These are calculated values, not measured ones: mean nearest-neighbour distance and minimum direct gap for 15 films with (10-10) faces that contain selenium, computed with PBEsol using VASP 6.6.1.

| crystal | crystal structure | film | mean nearest-neighbour distance (Å) | minimum direct gap (eV) |
|---|---|---|---|---|
| Pb3Te2Se(10-10) | P-3m1 | 15.5 Å | 3.016 | 0.534 |
| Cd3TeSe2(10-10) | – | 11 Å, Te at the surface | 2.641 | 0.743 |
| Cd3Se2S(10-10) | P-3m1 | 6.8 Å | 2.532 | 0.485 |
| Cd2SeS(10-10) | P6_3mc | 11.0 Å | 2.507 | 0.867 |
| Al5GaSeC3S2(10-10) | – | 10 Å, Ga at the surface | 2.020 | 1.446 |
| MgZnSe2(10-10) | P6_3mc | 3.5 Å | 2.396 | 2.486 |
| Cd3Te2Se(10-10) | – | 12 Å, Se at the surface | 2.691 | 1.136 |
| Mg6Te5Se(10-10) | P-3m1 | 7.1 Å | 2.660 | 0.931 |
| SnPb2Te2Se(10-10) | P-3m1 | 15.4 Å | 2.990 | 0.423 |
| Al6SeC3S2(10-10) | – | 10 Å, Al at the surface | 2.013 | 1.545 |
| Mg3Se2S(10-10) | P-3m1 | 6.6 Å | 2.440 | 0.811 |
| Cd4TeSe3(10-10) | – | 15 Å, Te at the surface | 2.638 | 0.584 |
| Al5InSeC3S2(10-10) | – | 10 Å, In at the surface | 2.048 | 0.940 |
| Zn2TeSe(10-10) | – | 7 Å, Se at the surface | 2.439 | 1.838 |
| ScAl5SeC3S2(10-10) | – | 10 Å, Sc at the surface | 2.036 | 1.582 |

The minimum direct gap and the mean nearest-neighbour distance tend to move in opposite directions in this table. Cd3Te2Se(10-10) has a larger minimum direct gap than Cd3Se2S(10-10) (1.136 eV vs. 0.485 eV), yet the mean nearest-neighbour distance of Cd3Te2Se(10-10) is larger: 2.691 Å vs. 2.532 Å. Compare Mg6Te5Se(10-10) and Al5InSeC3S2(10-10): almost equal in minimum direct gap (0.931 eV vs. 0.940 eV), yet the mean nearest-neighbour distance differs clearly (2.660 Å vs. 2.048 Å).